Using VASP at the rSCAN level, we obtain the densities of states near the Fermi level of 10 crystals of space group P4/nmm, listed in the table. A relaxation with r2SCAN precedes these calculations and fixes the structures. Unlike the other columns, the mean atomic mass results from the formula alone.

| crystal | mean atomic mass (u) | DOS within 0.2 eV of the Fermi level (states/eV per atom) |
|---|---|---|
| TaPdGe | 120.0 | 0.620 |
| HfPdGe | 119.2 | 0.682 |
| PdSiGe | 69.0 | 0.557 |
| LaFeAsO | 71.4 | 0.518 |
| LiFeP | 31.3 | 0.483 |
| InAuSn | 143.5 | 0.367 |
| La2BiN | 125.2 | 0.082 |
| VPdGe | 76.7 | 0.915 |
| LaPd2Sb2 | 119.1 | 0.350 |
| NaZnSb | 70.0 | 0.085 |

We find no clear connection between the mean atomic mass and the density of states near the Fermi level here.